A comparison of minimum direct gap, density and volume per atom across crystals of space group Pnma

Here we consider 14 crystals of space group Pnma and report their minimum direct gap, density and volume per atom, which were calculated at the LDA level with CP2K. The column for mean atomic mass is derived from the chemical formula rather than from the calculations. LDA usually gives volumes slightly smaller than measured, and therefore densities slightly too high.

```json
[
  {"crystal": "ZrO2", "mean atomic mass (u)": 41.1, "minimum direct gap (eV)": 4.2, "density (g/cm³)": 3.321, "volume per atom (Å³)": 20.539},
  {"crystal": "GaPO4", "mean atomic mass (u)": 27.4, "minimum direct gap (eV)": 4.0, "density (g/cm³)": 4.418, "volume per atom (Å³)": 10.316},
  {"crystal": "SnSO4", "mean atomic mass (u)": 35.8, "minimum direct gap (eV)": 4.0, "density (g/cm³)": 4.525, "volume per atom (Å³)": 13.136},
  {"crystal": "Sb2S3", "mean atomic mass (u)": 67.9, "minimum direct gap (eV)": 1.1, "density (g/cm³)": 4.909, "volume per atom (Å³)": 22.982},
  {"crystal": "InSnBr3", "mean atomic mass (u)": 94.6, "minimum direct gap (eV)": 1.9, "density (g/cm³)": 5.219, "volume per atom (Å³)": 30.115},
  {"crystal": "In2Se3", "mean atomic mass (u)": 93.3, "minimum direct gap (eV)": 0.7, "density (g/cm³)": 5.393, "volume per atom (Å³)": 28.733},
  {"crystal": "GaSbSe3", "mean atomic mass (u)": 85.7, "minimum direct gap (eV)": 0.8, "density (g/cm³)": 5.488, "volume per atom (Å³)": 25.925},
  {"crystal": "As2Se3", "mean atomic mass (u)": 77.4, "minimum direct gap (eV)": 0.7, "density (g/cm³)": 5.599, "volume per atom (Å³)": 22.941},
  {"crystal": "SbAsSe3", "mean atomic mass (u)": 86.7, "minimum direct gap (eV)": 0.3, "density (g/cm³)": 5.853, "volume per atom (Å³)": 24.604},
  {"crystal": "Sb2Se3", "mean atomic mass (u)": 96.1, "minimum direct gap (eV)": 0.7, "density (g/cm³)": 6.104, "volume per atom (Å³)": 26.142},
  {"crystal": "Sb2Te3", "mean atomic mass (u)": 125.3, "minimum direct gap (eV)": 0.4, "density (g/cm³)": 6.498, "volume per atom (Å³)": 32.008},
  {"crystal": "BiSeBr", "mean atomic mass (u)": 122.6, "minimum direct gap (eV)": 1.5, "density (g/cm³)": 7.180, "volume per atom (Å³)": 28.357},
  {"crystal": "CdSnO3", "mean atomic mass (u)": 55.8, "minimum direct gap (eV)": 0.9, "density (g/cm³)": 7.832, "volume per atom (Å³)": 11.837},
  {"crystal": "Bi2Se3", "mean atomic mass (u)": 131.0, "minimum direct gap (eV)": 0.8, "density (g/cm³)": 8.004, "volume per atom (Å³)": 27.173}
]
```

Of all entries, Sb2Te3 shows the largest volume per atom and GaPO4 the smallest. A larger volume per atom generally goes along with a higher mean atomic mass in this set.

Among the departures from this tendency is InSnBr3. Its volume per atom of 30.115 Å³ exceeds the 27.173 Å³ of Bi2Se3, whereas its mean atomic mass (94.6 u) is lower than the 131.0 u found for Bi2Se3. If we separate the 4 crystals that contain oxygen from the rest, their mean volume per atom is 13.957 Å³, against 26.898 Å³ for the others. The series As2Se3 22.941 Å³, Sb2Se3 26.142 Å³, Bi2Se3 27.173 Å³ shows the volume per atom rising at every step as one element descends its group.